## The gap between filled and empty levels and maximum atomic spin moment of point defects in crystals that contain chlorine

This table collects the gap between filled and empty levels and maximum atomic spin moment of 19 point defects in crystals that contain chlorine. Each value was calculated in VASP 6.6.1 with rev-vdW-DF2.

```
crystal,crystal structure,defect,gap between filled and empty levels (eV),max. spin moment of an atom (μB)
CdCl2,R-3m,"Ga-doped, cell of 36 atoms",0.22,0.4
ReNCl4,I4,"W-doped, cell of 24 atoms",0.00,0.2
BiSCl,Pnma,"Bi vacancy, cell of 23 atoms",0.17,0.2
NbCl3O,P-42_1m,25% N,0.00,0.6
ScAlCl6,R3,"Cl vacancy (site 2 of 2), cell of 31 atoms",0.06,0.3
Mg3ICl5,P31m,"Mg-on-Cl antisite (site 1 of 2), cell of 27 atoms",0.42,0.1
NiSnCl2O2,Pmm2,"O vacancy (site 2 of 2), cell of 23 atoms",0.29,1.5
SbI3Cl8,P-1,16.7% Se,0.04,0.2
MgCl2,CdI2 type,"Mg vacancy, cell of 26 atoms",0.00,0.2
Tl4CdCl4O,I4/mmm,"Tl vacancy, cell of 29 atoms",0.12,0.2
CrAlCl2O2,Pmm2,"Mn-doped, cell of 24 atoms",0.02,3.7
PbHClO,Pnma,"Sb-doped, cell of 32 atoms",0.52,0.3
TaI2Cl2,Immm,"I vacancy (site 2 of 2), cell of 29 atoms",0.19,0.2
BeCl2,Ibam,5% Te,0.82,0.5
MgZnCl4,P-4m2,12.5% Se,0.66,0.5
Bi2BrClO2,P4mm,"Pb-doped, cell of 24 atoms",0.00,0.2
AlClO,Pmmn,"P-doped, cell of 24 atoms",0.12,0.3
SnCl2,Pnma,25% Al,0.66,0.2
Ag2ReCl6,R-3,"Ag vacancy, cell of 35 atoms",0.00,2.1
```

Here the gap between filled and empty levels varies without clear regard to the maximum atomic spin moment.